## Crystals that contain oxygen: band gaps

The rows hold 15 crystals that contain oxygen. Their band gaps are calculated values, obtained with r2SCAN+D3(BJ) in VASP 6.6.1. The structures were relaxed beforehand with PBE+D3(BJ). The mean atomic masses need no calculation. The formulas fix them.

| crystal | band gap (eV) | mean atomic mass (u) |
|---|---|---|
| MgZnH4O4 (C2/m) | 3.616 | 16 |
| Ga2CO (R3m) | 0.000 | 42 |
| Sr2CuI2O2 (I4/mmm) | 0.000 | 75 |
| RbBH8O7 (P-1) | 4.477 | 13 |
| AlHO2 (Pnma) | 6.667 | 15 |
| Li2TeO3 (C2/c) | 3.682 | 32 |
| ZnCuSn2O4 (P4mm) | 0.000 | 54 |
| SiSb2O5 (Imm2) | 0.790 | 44 |
| KBH8O7 (P-1) | 4.533 | 10 |
| Sb3As5O12 (P1) | 3.599 | 47 |
| CdSnO2 (Pmm2) | 0.523 | 66 |
| AlHO2 (Pnnm) | 6.993 | 15 |
| ZnSnO2 (Pmm2) | 1.510 | 54 |
| CuSnO2 (Pm) | 0.000 | 54 |
| AlHO2 (Cmc2_1) | 6.173 | 15 |

Where the mean atomic mass is higher, the band gap is mostly smaller. One exception is ZnSnO2. Its mean atomic mass is higher than that of Ga2CO, 54 u against 42 u. Yet its band gap is larger, 1.510 eV against 0.000 eV. AlHO2 (Pnnm) and KBH8O7 are another exception. AlHO2 (Pnnm) has the higher mean atomic mass, 15 u against 10 u. Yet its band gap is larger, 6.993 eV against 4.533 eV. The mean band gap is 6.611 eV for the 3 crystals that contain aluminium, and 1.894 eV for the rest.

Not every crystal here is known to be makeable. Calculations of this kind cannot tell, and some exist only on paper.